# Calculated formation energy and mean nearest-neighbour distance for crystals that contain bismuth

With PBEsol in VASP 6.6.1, the formation energy and mean nearest-neighbour distance were calculated for 8 crystals that contain bismuth. The results are listed in the table. No calculation gives the mean atomic mass. It is read from the formula.

```
crystal                    formation energy (eV/atom)  mean atomic mass (u)  mean nearest-neighbour distance (Å)
LaIn4Bi3O12 (Pm)                                -1.75                 70.86                                2.186
ScBiO3 (cubic perovskite)                       -2.14                 60.39                                2.181
Ca2AlBiO6 (Fm-3m)                               -2.26                 41.21                                2.072
In5BiSb4 (Cm)                                   -0.04                127.01                                2.830
TiCoBi (half-Heusler)                           -0.36                105.26                                2.576
Cu3BiP (Pmm2)                                    0.13                 86.12                                2.376
In3BiP2 (I-4m2)                                 -0.05                102.56                                2.627
Ba6BiAsN2 (Fm-3m)                               -0.83                113.59                                2.929
```

Of all entries, the formation energy of Cu3BiP is highest (0.13 eV/atom). That of Ca2AlBiO6 is lowest (-2.26 eV/atom). On the whole, the mean atomic mass is higher in crystals whose formation energy is higher. The trend is not without exceptions.

Cu3BiP is an exception. Its formation energy is higher than that of Ba6BiAsN2 (0.13 eV/atom against -0.83 eV/atom). Yet its mean atomic mass, 86.12 u, is lower than that of Ba6BiAsN2, 113.59 u. Averaged over the 3 crystals that contain oxygen, the formation energy is -2.05 eV/atom. Averaged over the others, it is -0.23 eV/atom. Whether each of these crystals can actually be made is not shown by such calculations. Some are known only on paper.